**The defect formation energy, outward shift of the neighbours, maximum shift of a host atom and density of states near the Fermi level of point defects in crystals that contain titanium**

The table below lists the defect formation energy, outward shift of the neighbours, maximum shift of a host atom and density of states near the Fermi level of 7 point defects in crystals that contain titanium, all calculated with PBEsol in VASP.

| crystal | crystal structure | defect | defect formation energy (eV) | mean outward shift of neighbours (Å) | max. shift of a host atom (Å) | DOS within 0.4 eV of the Fermi level (states/eV per atom) |
|---|---|---|---|---|---|---|
| Ti5Re24 | I-43m | Re-on-Ti antisite (next to 12 Re and 4 Ti), cell of 29 atoms | 0.46 | -0.01 | 0.072 | 0.872 |
| ZrTiN2 | P4/mmm | N vacancy (next to 2 Ti and 4 Zr), cell of 31 atoms | 3.41 | 0.06 | 0.112 | 0.423 |
| Ti3TaSi4 | Pmmm | Ti-on-Si antisite (site 1 of 2), cell of 32 atoms | 0.61 | 0.00 | 0.130 | 0.646 |
| Ti2GaC | P6_3/mmc | Ti-on-Ga antisite, cell of 32 atoms | 1.57 | 0.01 | 0.056 | 0.501 |
| TiSn3Te4S4 | R3m | S vacancy (next to 3 Sn), cell of 23 atoms | 1.23 | -0.06 | 0.572 | 0.494 |
| Na2Ti2Sb2O | I4/mmm | Na-on-Ti antisite, cell of 35 atoms | 1.69 | 0.11 | 0.134 | 0.407 |
| Ti5CN4 | R-3m | N-on-C antisite, cell of 40 atoms | -2.05 | 0.00 | 0.018 | 0.383 |

- As a rule of thumb, the outward shift of the neighbours tends to be larger where the defect formation energy is higher. There are exceptions.
- The S vacancy in TiSn3Te4S4 goes against this: its defect formation energy is higher than that of the N-on-C antisite in Ti5CN4 (1.23 eV against -2.05 eV), yet its outward shift of the neighbours is smaller (-0.06 Å against 0.00 Å).
- The outward shift of the neighbours ranges from -0.06 Å for the S vacancy in TiSn3Te4S4 up to 0.11 Å for the Na-on-Ti antisite in Na2Ti2Sb2O.